The table lists 9 films that contain antimony with their ionisation energy, electron affinity and minimum direct gap. All values were calculated with r2SCAN+D4 in VASP. The geometries come from an earlier relaxation with PBEsol.

```
crystal,crystal structure,film,ionisation energy (eV),electron affinity (eV),minimum direct gap (eV)
In4SbPN2(100),–,"8 Å, Sb at the surface",5.3,3.992,1.3
GaIn2SbAs2(11-20),P3m1,4.3 Å,5.2,3.614,1.8
InAlSb2(11-20),P3m1,6.7 Å,5.2,4.490,1.1
BiSb3Te4Se2(010),Cm,4.2 Å,5.0,3.450,1.5
In2SbAs(110),–,"9 Å, Sb at the surface",4.7,3.740,1.0
B10Sb2P3N5(11-20),–,"7 Å, Sb at the surface",4.6,3.918,1.1
SrZn2Sb2(10-11),P-3m1,13.8 Å,4.3,3.835,0.7
KCdSb(100),P4/nmm,11.9 Å,3.4,2.957,0.5
Rb3Sb(0001),P6_3/mmc,22.3 Å,2.1,1.554,0.7
```

Of all the crystals here, In4SbPN2(100) has the highest ionisation energy: 5.3 eV. At the other end sits Rb3Sb(0001), with 2.1 eV. Crystals with a larger minimum direct gap tend to have a higher ionisation energy as well. The rule is not strict. GaIn2SbAs2(11-20) and In4SbPN2(100) break the pattern. With 1.8 eV against 1.3 eV, GaIn2SbAs2(11-20) has the larger minimum direct gap. Its ionisation energy of 5.2 eV is lower than the 5.3 eV of In4SbPN2(100). For the 4 crystals that contain indium, the ionisation energy averages 5.1 eV. For all the others it averages 3.9 eV.